I calculated the lattice parameter a and band gap of 6 crystals with the zinc-blende structure that contain tellurium with r2SCAN+rVV10, running VASP, and set out the values in the table below.

\begin{tabular}{lrr}
\hline
crystal & a (Å) & band gap (eV) \\
\hline
GeTe & 6.6698 & 0.000 \\
HgTe & 6.5403 & 0.000 \\
PbTe & 7.2399 & 0.640 \\
CdTe & 6.5247 & 1.164 \\
ZnTe & 6.0886 & 1.826 \\
MgTe & 6.4381 & 3.089 \\
\hline
\end{tabular}

Of the crystals in the table, PbTe has the largest lattice parameter a, 7.2399 Å, and ZnTe the smallest, 6.0886 Å. A larger band gap goes, in most cases, with a smaller lattice parameter a. A counterexample: PbTe (band gap 0.640 eV, lattice parameter a 7.2399 Å) and HgTe (band gap 0.000 eV, lattice parameter a 6.5403 Å). The band gap of PbTe is larger, yet its lattice parameter a is larger.